**Films that contain sulfur: calculated electron affinity, band gap, mean nearest-neighbour distance and surface energy**

The table lists the electron affinity, band gap, mean nearest-neighbour distance and surface energy of 12 films that contain sulfur, calculated with PBEsol in VASP 6.6.1.

| crystal | crystal structure | film | electron affinity (eV) | band gap (eV) | mean nearest-neighbour distance (Å) | surface energy (J/m²) |
|---|---|---|---|---|---|---|
| Hg5Te4S(100) | Imm2 | 6.8 Å | 4.2 | 0.8 | 2.67 | 0.195 |
| Cd2Pb3Te2S3(11-20) | R3m | 8.4 Å | 3.8 | 1.0 | 2.69 | 0.282 |
| Mg2ZnCdS4(11-20) | R-3m | 7.4 Å | 4.2 | 1.1 | 2.41 | 0.712 |
| Cd2SeS(11-20) | R3m | 6.3 Å | 4.1 | 1.6 | 2.51 | 0.398 |
| ZnAlPS(11-20) | R3m | 17.2 Å | 4.1 | 1.8 | 2.30 | 0.752 |
| Cd4TeSeS2(010) | Cm | 6.4 Å | 4.0 | 1.8 | 2.54 | 0.313 |
| MgPbSeS(11-20) | P-6m2 | 3.9 Å | 3.4 | 2.0 | 2.61 | 0.241 |
| Zn2TeS(11-20) | P3m1 | 6.1 Å | 3.5 | 2.1 | 2.35 | 0.278 |
| Li2ScBiS4(010) | C2/m | 7.6 Å | 3.2 | 2.3 | 2.43 | 0.599 |
| Mg4TeSeS2(11-20) | P3m1 | 8.4 Å | 3.4 | 2.5 | 2.46 | 0.410 |
| MgZn3CdS5(11-20) | R3m | 5.8 Å | 3.6 | 2.5 | 2.30 | 0.502 |
| MgCdSeS(11-20) | R3m | 4.2 Å | 3.6 | 2.6 | 2.43 | 0.388 |

A larger electron affinity generally goes with a smaller band gap in this set. MgZn3CdS5(11-20) and MgPbSeS(11-20) depart from this tendency. MgZn3CdS5(11-20) has the larger electron affinity (3.6 eV against 3.4 eV), yet its band gap (2.5 eV) is larger than that of MgPbSeS(11-20) (2.0 eV). With 2.6 eV, MgCdSeS(11-20) shows the largest band gap of the crystals listed, whereas Hg5Te4S(100) shows the smallest band gap, 0.8 eV.